# Oxygen vacancies: maximum shift of a host atom, outward shift of the neighbours and defect formation energy

Each row of the table belongs to one of 15 oxygen vacancies and shows its maximum shift of a host atom, outward shift of the neighbours and defect formation energy, as MACE 0.3.16 calculates them with MACE-MPA-0.

```
crystal       crystal structure                                                              defect  max. shift of a host atom (Å)  mean outward shift of neighbours (Å)  defect formation energy (eV)
Ba2Hg3Pd7O14               C2/m                           O vacancy (site 5 of 5), cell of 25 atoms                           0.40                                 -0.25                         1.811
PtRuO4                     Cmmm                 O vacancy (next to 1 Pt and 2 Ru), cell of 23 atoms                           0.23                                 -0.12                         2.755
Ba2NbSnO6                P4/mmm                          O vacancy (next to 2 Sn), cell of 29 atoms                           0.24                                 -0.24                         3.552
Ga2CO                      P3m1                                         O vacancy, cell of 35 atoms                           0.24                                 -0.13                         3.599
IrRuO4                  P-42_1m                 O vacancy (next to 1 Ir and 2 Ru), cell of 23 atoms                           0.11                                 -0.02                         3.711
SnO2                   P4_2/mnm  O vacancy, +3% biaxial strain in the (001) plane, cell of 23 atoms                           0.12                                 -0.01                         4.276
LiH3C3N3ClO3                R3m                                         O vacancy, cell of 27 atoms                           0.47                                  0.07                         4.532
Al2Ga2GeO8                 C2/m                 O vacancy (next to 1 Ga and 2 Ge), cell of 25 atoms                           0.38                                 -0.11                         4.654
Sr2HfSnO6                  C2/m                           O vacancy (4-fold site), cell of 29 atoms                           0.59                                 -0.07                         5.024
MgZn4Cd3O8                 P3m1                           O vacancy (site 7 of 8), cell of 47 atoms                           0.53                                 -0.07                         5.116
TaAlO4                     P2/c                 O vacancy (next to 1 Al and 2 Ta), cell of 23 atoms                           0.21                                  0.12                         5.690
Sc2SO2                 P6_3/mmc                                         O vacancy, cell of 29 atoms                           0.16                                  0.14                         5.802
ZrHf3O8                    Pmm2                           O vacancy (site 1 of 6), cell of 23 atoms                           0.18                                  0.11                         5.889
Zr2HfTiO8                  C222                 O vacancy (next to 1 Hf and 2 Zr), cell of 35 atoms                           0.11                                  0.08                         5.955
Mg2Al3GaO8                 C2/m           O vacancy (next to 2 Al, 1 Ga and 1 Mg), cell of 27 atoms                           0.76                                 -0.06                         6.501
```

Crystals with a larger outward shift of the neighbours mostly have a higher defect formation energy as well. The tendency does not hold for the O vacancy in TaAlO4 and the O vacancy in Mg2Al3GaO8. Although the O vacancy in TaAlO4 has a larger outward shift of the neighbours (0.12 Å against -0.06 Å), its defect formation energy is lower than that of the O vacancy in Mg2Al3GaO8 (5.690 eV against 6.501 eV). All defects here carry no charge, and their energies assume that atoms are exchanged with the pure elements.